**Table of crystals of four elements with computed mean nearest-neighbour distance, Young's modulus and Poisson's ratio**

For 10 crystals of four elements, we calculated mean nearest-neighbour distance, Young's modulus and Poisson's ratio with rigid-ion Morse as implemented in LAMMPS 22 Jul 2025, and the results are collected below.

```
crystal,mean nearest-neighbour distance (Å),Young's modulus (GPa),Poisson's ratio
Ba3ZrSn2O9 (P4/mmm),2.24,243,0.25
Sr2ZrSnO6 (P4/mmm),2.21,242,0.26
Nd2TiZnO6 (P4/mmm),2.06,214,0.26
Ba4SiGe3O12 (P1),1.86,46,0.28
Ca2ZrSnO6 (Pmm2),2.14,193,0.28
Ca2ZrTiO6 (C2/m),2.05,235,0.29
Mg4SiSnO8 (P2/m),1.93,197,0.29
Mg2TiSn3O10 (Cm),1.96,187,0.30
SrCoGe2O6 (C2/c),1.82,102,0.30
Mg4ZnNi3O8 (P-6m2),2.01,120,0.36
```

- Of all entries, Ba3ZrSn2O9 has the highest Young's modulus, at 243 GPa, and Ba4SiGe3O12 the lowest, at 46 GPa.
- On the whole, the mean nearest-neighbour distance follows the Young's modulus: a crystal with a higher Young's modulus usually has a larger mean nearest-neighbour distance.
- The tendency does not hold for Ca2ZrTiO6 compared with Ca2ZrSnO6. Although the Young's modulus of Ca2ZrTiO6 is higher, at 235 GPa against 193 GPa, its mean nearest-neighbour distance of 2.05 Å is smaller than the 2.14 Å of Ca2ZrSnO6.
- The same thing happens with Mg4SiSnO8 and Mg4ZnNi3O8. Here Mg4SiSnO8 has the higher Young's modulus, 197 GPa against 120 GPa, yet its mean nearest-neighbour distance is smaller: 1.93 Å for Mg4SiSnO8 and 2.01 Å for Mg4ZnNi3O8.
- The 4 crystals that contain zirconium have a mean Young's modulus of 228 GPa, and the others one of 144 GPa.